**Results for crystals that contain iridium: longitudinal speed of sound, Young's modulus and bulk modulus**

This table contains 9 crystals that contain iridium. Their longitudinal speed of sound, Young's modulus and bulk modulus were not taken from experiment but calculated with PET-MAD-S 1.6 in UPET 0.3.1.

\begin{tabular}{lrrrr}
\hline
crystal & structure & longitudinal speed of sound (km/s) & Young's modulus (GPa) & bulk modulus (GPa) \\
\hline
VPtIrRe & Pmm2 & 4.87 & 341.37 & 257 \\
CuPtIrRu & P3m1 & 4.78 & 276.33 & 236 \\
PtIrSi2 & Pmn2\_1 & 5.01 & 256.87 & 180 \\
AgIr2W & P4/mmm & 4.13 & 228.60 & 194 \\
Ta7Ir & Pm-3 & 3.99 & 201.28 & 173 \\
TiIrSi2 & P2\_1/m & 5.52 & 186.29 & 171 \\
NbCu2Ir & P4/mmm & 4.49 & 126.34 & 184 \\
HfTiIr2Si4 & Pm & 4.29 & 117.88 & 127 \\
Sc4Zn2CuIr & R-3m & 4.75 & 117.22 & 90 \\
\hline
\end{tabular}

Among the listed crystals, the bulk modulus of VPtIrRe is highest and that of Sc4Zn2CuIr is lowest, with 257 GPa and 90 GPa respectively. For most crystals in the table, a higher Young's modulus is accompanied by a higher bulk modulus. An exception to this tendency is Ta7Ir: its Young's modulus is higher than that of NbCu2Ir (201.28 GPa against 126.34 GPa), yet its bulk modulus is lower (173 GPa against 184 GPa). The 3 crystals that contain platinum have a mean bulk modulus of 224 GPa, the remaining ones a mean of 156 GPa. The ability to make all of these crystals is not demonstrated by the calculations. Some exist only on paper.